The lattice parameter a and maximum zone-centre phonon frequency without LO shift in this table rest on calculations with PET-OMat-S in UPET 0.3.1 and cover 6 crystals of space group P6/mmm that contain lead.

| crystal | a (Å) | max. phonon at Γ, no LO shift (cm⁻¹) |
|---|---|---|
| YRu3Pb2 | 5.7387 | 226 |
| LaRu3Pb2 | 5.8495 | 219 |
| LaNi3Pb2 | 5.8413 | 212 |
| LaOs3Pb2 | 5.7296 | 188 |
| LaTiPb4 | 5.4347 | 101 |
| LaPb2 | 5.5044 | 86 |

- The table shows a tendency for the lattice parameter a to be larger when the maximum zone-centre phonon frequency without LO shift is higher.
- Compared with LaRu3Pb2, YRu3Pb2 has a higher maximum zone-centre phonon frequency without LO shift (226 cm⁻¹ against 219 cm⁻¹) and still a lattice parameter a that is smaller (5.7387 Å against 5.8495 Å).
- The table places LaRu3Pb2 at the top in lattice parameter a with 5.8495 Å and LaTiPb4 at the bottom with 5.4347 Å.